### Calculated work function and mean nearest-neighbour distance for films with (11-20) faces that contain phosphorus

The table lists the work function and mean nearest-neighbour distance of 11 films with (11-20) faces that contain phosphorus, calculated with PBEsol in VASP 6.6.1.

\begin{tabular}{lrrrr}
\hline
crystal & crystal structure & film & work function (eV) & mean nearest-neighbour distance (Å) \\
\hline
ZnPbPN(11-20) & P3m1 & 5.7 Å & 5.261 & 2.10 \\
CdGeP2(11-20) & R3m & 6.0 Å & 5.211 & 2.33 \\
Al4GaSb2P3(11-20) & R3m & 6.1 Å & 5.088 & 2.44 \\
AlGaSbP(11-20) & R3m & 6.2 Å & 5.028 & 2.43 \\
Ga4In6As5P5(11-20) & – & 10 Å, Ga at the surface & 4.854 & 2.60 \\
Al4In6As5P5(11-20) & – & 10 Å, Al at the surface & 4.750 & 2.58 \\
In6Sb4As5P5(11-20) & – & 10 Å, Sb at the surface & 4.706 & 2.67 \\
In2SbP(11-20) & R-3m & 3.9 Å & 4.647 & 2.61 \\
InSb2P3(11-20) & P-6m2 & 6.9 Å & 4.473 & 2.50 \\
SrIn2P2(11-20) & P6\_3/mmc & 6.1 Å & 4.004 & 2.60 \\
LuYPCl(11-20) & R3m & 5.9 Å & 3.065 & 2.66 \\
\hline
\end{tabular}

LuYPCl(11-20) shows the smallest work function, 3.065 eV, and ZnPbPN(11-20) the largest, 5.261 eV. Crystals with a larger work function mostly have a smaller mean nearest-neighbour distance. In6Sb4As5P5(11-20) and SrIn2P2(11-20) go against this tendency: In6Sb4As5P5(11-20) has the larger work function (4.706 eV against 4.004 eV), yet its mean nearest-neighbour distance is larger (2.67 Å against 2.60 Å).